The table lists the density, mean nearest-neighbour distance and density of states near the Fermi level of 6 crystals of space group R-3m, all calculated with r2SCAN+D3(BJ)-ATM in the unnamed plane-wave code.

```json
[
  {"crystal": "Nb3Sb2", "density (g/cm³)": 8.204, "mean nearest-neighbour distance (Å)": 2.867, "DOS within 0.2 eV of the Fermi level (states/eV per atom)": 0.7},
  {"crystal": "Zr4C3O", "density (g/cm³)": 6.747, "mean nearest-neighbour distance (Å)": 2.290, "DOS within 0.2 eV of the Fermi level (states/eV per atom)": 0.3},
  {"crystal": "Hf4C3O", "density (g/cm³)": 12.905, "mean nearest-neighbour distance (Å)": 2.259, "DOS within 0.2 eV of the Fermi level (states/eV per atom)": 0.3},
  {"crystal": "In4C3", "density (g/cm³)": 6.993, "mean nearest-neighbour distance (Å)": 2.228, "DOS within 0.2 eV of the Fermi level (states/eV per atom)": 0.0},
  {"crystal": "Ti2CN", "density (g/cm³)": 5.198, "mean nearest-neighbour distance (Å)": 2.131, "DOS within 0.2 eV of the Fermi level (states/eV per atom)": 0.3},
  {"crystal": "Ti4C3O", "density (g/cm³)": 5.038, "mean nearest-neighbour distance (Å)": 2.108, "DOS within 0.2 eV of the Fermi level (states/eV per atom)": 0.4}
]
```

Crystals with a higher density mostly have a larger mean nearest-neighbour distance as well. Hf4C3O and Nb3Sb2 go against the tendency. With 12.905 g/cm³ against 8.204 g/cm³, the density of Hf4C3O is higher, while its mean nearest-neighbour distance, 2.259 Å, is smaller than that of Nb3Sb2, 2.867 Å.